# Crystals of space group R-3m: effective hole mass, effective electron mass and volume per atom from calculation

Using VASP 6.6.1, the effective hole mass, effective electron mass and volume per atom of the 8 crystals of space group R-3m collected in this table were computed with PBEsol.

```
crystal,hole mass (mₑ),electron mass (mₑ),volume per atom (Å³)
Cs2LiGaCl6,1.624,0.760,25.868
Cs2NaGaCl6,2.041,0.720,27.911
HfSi5N8,0.614,0.445,9.161
Sc3InN4,0.388,0.412,11.539
Sc5Al3N8,0.445,0.310,10.117
YAlN2,0.443,0.308,11.281
RbBiTe2,0.803,0.136,37.805
GeSn5N8,0.790,0.100,12.684
```

Among these crystals, RbBiTe2 has the largest volume per atom, 37.805 Å³, and HfSi5N8 the smallest volume per atom, 9.161 Å³. In most cases, a larger volume per atom goes together with a larger effective hole mass. An exception is Sc3InN4: its volume per atom (11.539 Å³) is larger than that of HfSi5N8 (9.161 Å³), yet its effective hole mass, 0.388 mₑ, is smaller than that of HfSi5N8 (0.614 mₑ). Averaged over the 5 entries that contain nitrogen, the volume per atom is 10.956 Å³, whereas the remaining crystals average 30.528 Å³.